In a series of SIESTA calculations with BLYP, the formation energy and mean nearest-neighbour distance were determined for 12 crystals that contain silicon, and the table summarizes the outcome.

| crystal | structure | formation energy (eV/atom) | mean nearest-neighbour distance (Å) |
|---|---|---|---|
| Mg3ZnSi4N8 | P1 | -1.23 | 1.8545 |
| BaHfSi3O9 | P-6c2 | -3.14 | 1.7657 |
| Si2GeSnO8 | P1 | -1.99 | 1.7202 |
| SiGeO4 | P2_1 | -2.05 | 1.7003 |
| NiSi | CsCl type | 0.00 | 2.5036 |
| Si5C3 | P-43m | 0.15 | 2.0366 |
| SrHfSi3O9 | P-6c2 | -3.12 | 1.7559 |
| TiTaSi2 | Cmmm | -0.16 | 2.6092 |
| NiSi | zinc blende | 0.18 | 2.2674 |
| ScTaPd2Si2 | R3m | -0.55 | 2.5967 |
| MgZn3Si4N8 | P1 | -1.02 | 1.8497 |
| MgZnSi2N4 | Pc | -1.13 | 1.8525 |

A general tendency emerges from the data, in that a larger mean nearest-neighbour distance is usually found in crystals with a higher formation energy. An exception to the trend appears when Si5C3 is compared with ScTaPd2Si2. The formation energy of Si5C3, 0.15 eV/atom, is higher than that of ScTaPd2Si2, -0.55 eV/atom, and still its mean nearest-neighbour distance is smaller, 2.0366 Å against 2.5967 Å. Averaged over the 4 crystals that contain oxygen, the formation energy comes to -2.58 eV/atom, compared with -0.47 eV/atom for the others.